## Effective electron mass and minimum direct gap of crystals that contain zinc

Calculated with rev-vdW-DF2 in Quantum ESPRESSO 7.5: effective electron mass and minimum direct gap of 16 crystals that contain zinc.

| crystal | electron mass (mₑ) | minimum direct gap (eV) |
|---|---|---|
| Zn3PbO4 (R3m) | 0.169 | 0.905 |
| ZnSnO2 (Cmc2_1) | 0.224 | 1.305 |
| MgZn2SnO4 (Cm) | 0.236 | 1.670 |
| ZnPbNCl (P3m1) | 0.338 | 1.727 |
| ZnGeO2 (Cmc2_1) | 0.352 | 2.029 |
| ZnCd2F6 (Immm) | 0.369 | 3.014 |
| ZnSn7O8 (Cm) | 0.486 | 0.585 |
| ZnGeO2 (P4/nmm) | 0.500 | 2.111 |
| Mg2ZnSn3O6 (Pm) | 0.561 | 1.668 |
| ZnSn3O4 (P4mm) | 0.570 | 1.695 |
| Mg2ZnGe3O6 (Pm) | 0.588 | 1.753 |
| ZnSn3O4 (C2/m) | 0.593 | 1.019 |
| ZnSn3O4 (R3m) | 0.627 | 1.483 |
| ZnSnO2 (Aem2) | 0.637 | 2.080 |
| Zn3Bi2S2Cl8 (C2/m) | 0.707 | 2.744 |
| ZnSn7Se8 (Cm) | 0.780 | 0.446 |

The effective electron mass ranges from 0.169 mₑ for Zn3PbO4 to 0.780 mₑ for ZnSn7Se8. No clear link between minimum direct gap and effective electron mass appears here.